Computed Debye temperature and elastic constant C12, crystals of space group R-3m

The following table holds calculated Debye temperature and elastic constant C12 for 9 crystals of space group R-3m. We run all calculations with PBEsol in VASP.

```
crystal,elastic Debye temperature (K),C12 (GPa)
NaP3,112.22,13.27
KAuF6,164.38,14.45
InAgSe2,196.99,55.76
K3Cu3As2,211.23,13.91
Al3Ag,351.50,63.57
ZrGeO4,495.53,178.26
MgSnN2,650.33,93.43
YScAl2N4,778.61,133.45
MoB3,984.68,110.68
```

MoB3 shows the highest Debye temperature in the table, at 984.68 K, while NaP3 has the lowest, at 112.22 K. The table shows a tendency for Debye temperature and elastic constant C12 to rise together. One departure is seen for MoB3, whose Debye temperature of 984.68 K is higher than the 495.53 K of ZrGeO4, while its elastic constant C12 of 110.68 GPa is lower than the 178.26 GPa of ZrGeO4.